Every value in the table below is a calculated one: VASP was used with TASK to obtain the refractive index at 589 nm, refractive index at 193 nm and band gap of 6 crystals of four elements. Keep in mind that a different method, r2SCAN, was used to relax the crystal structures before these calculations were done.

```
crystal     structure  refractive index at 589 nm  refractive index at 193 nm  band gap (eV)
ZnCu2GeS4         I-4                       3.216                         2.4           1.43
Zn3Hg2TeS4        R3m                       2.754                         2.4           0.00
Cu2HgGeS4       I-42m                       3.097                         2.3           0.68
Ba2NbSnO6       Fm-3m                       1.621                         1.6           0.00
CuSiBiS           R3m                       3.817                         2.0           0.73
Ba2HfNbO6      P4/mmm                       1.656                         2.0           0.00
```

The refractive index at 589 nm ranges from 1.621 for Ba2NbSnO6 up to 3.817 for CuSiBiS. As a rule, though not without exceptions, the crystals whose band gap is larger also have a higher refractive index at 589 nm. Not every pair follows this pattern. Compare ZnCu2GeS4 and CuSiBiS: ZnCu2GeS4 has the larger band gap, 1.43 eV to 0.73 eV, and still its refractive index at 589 nm, 3.216, is lower than the 3.817 of CuSiBiS.